# Bulk modulus and elastic constant C33 for a set of crystals of space group P6/mmm

I run r2SCAN calculations in the unnamed code for 9 crystals of space group P6/mmm, and the table shows the resulting bulk modulus and elastic constant C33.

| crystal | bulk modulus (GPa) | C33 (GPa) |
|---|---|---|
| ThRu3B2 | 241.97 | 403.51 |
| LaRu3B2 | 221.71 | 363.79 |
| CdRe3Ge2 | 197.01 | 325.68 |
| LiPt5 | 178.79 | 410.32 |
| MoO3 | 176.66 | 544.25 |
| ZrBe5 | 129.21 | 279.76 |
| Hf | 111.82 | 259.22 |
| LiCu2 | 86.15 | 205.89 |
| NaAu2 | 79.36 | 157.55 |

The elastic constant C33 ranges from 157.55 GPa for NaAu2 up to 544.25 GPa for MoO3. Crystals with a higher bulk modulus mostly have a higher elastic constant C33 as well, though not without exception. LaRu3B2 and MoO3 go against this: LaRu3B2 has the higher bulk modulus (221.71 GPa against 176.66 GPa), yet its elastic constant C33 is lower, 363.79 GPa against 544.25 GPa.